### Crystals that contain bismuth: calculated mean nearest-neighbour distance, formation energy and density

We compute the mean nearest-neighbour distance, formation energy and density of 7 crystals that contain bismuth with PET-OMAD-S, using UPET, and collect the results in the table below. Unlike the other columns, the mean atomic mass is not a calculated result. It follows from the formula alone.

| crystal | structure | mean nearest-neighbour distance (Å) | formation energy (eV/atom) | mean atomic mass (u) | density (g/cm³) |
|---|---|---|---|---|---|
| LiPdRhBi | F-43m | 2.75 | -0.316 | 106.3 | 11.03 |
| Pd2BiSb | P-6m2 | 2.76 | -0.385 | 135.9 | 10.69 |
| GeBi2Te2Se2 | Imm2 | 2.78 | -0.137 | 129.1 | 7.15 |
| InBiS2 | P-6m2 | 2.70 | -0.119 | 97.0 | 5.84 |
| TaNb3Bi2As2 | Cm | 2.65 | -0.220 | 128.4 | 10.80 |
| NaBi2 | cubic Laves | 3.46 | -0.181 | 147.0 | 7.37 |
| GaBiSbP | Pmm2 | 2.60 | 0.083 | 107.9 | 6.64 |

The table spans formation energy values between -0.385 eV/atom, for Pd2BiSb, and 0.083 eV/atom, for GaBiSbP. A higher density mostly goes with a lower formation energy in this set. One exception is LiPdRhBi: its density is higher than that of Pd2BiSb (11.03 g/cm³ against 10.69 g/cm³), yet its formation energy is higher (-0.316 eV/atom against -0.385 eV/atom).